**Oxygen interstitials: density of states near the Fermi level and maximum shift of a host atom**

The table holds the density of states near the Fermi level and maximum shift of a host atom of 8 oxygen interstitials. All values are my own calculations with PBEsol, run in the unnamed code.

```
crystal	crystal structure	defect	DOS within 0.4 eV of the Fermi level (states/eV per atom)	max. shift of a host atom (Å)
MnPt7	Fm-3m	O interstitial, cell of 33 atoms	1.04	0.28
Mo	bcc	O interstitial, cell of 55 atoms	0.64	0.30
Ta3W2	Fmmm	O interstitial, cell of 36 atoms	0.71	0.35
HfZn2	cubic Laves	O interstitial, cell of 25 atoms	0.70	0.36
TiGe2	Fddd	O interstitial, cell of 37 atoms	0.39	0.36
Co3NiSi8	Cmmm	O interstitial, cell of 25 atoms	0.23	0.42
Nb5CN4	I4/m	O interstitial, cell of 31 atoms	0.38	0.46
RuO2	rutile	O interstitial, cell of 25 atoms	0.62	0.68
```

In this set the maximum shift of a host atom is smallest for the O interstitial in MnPt7 (0.28 Å) and largest for the O interstitial in RuO2 (0.68 Å). There is a tendency for the density of states near the Fermi level to be lower in crystals whose maximum shift of a host atom is larger, but it does not hold for every pair. An exception I find is the O interstitial in RuO2, whose maximum shift of a host atom (0.68 Å) is larger than that of the O interstitial in Co3NiSi8 (0.42 Å) while its density of states near the Fermi level (0.62 states/eV per atom) is higher than that of the O interstitial in Co3NiSi8 (0.23 states/eV per atom).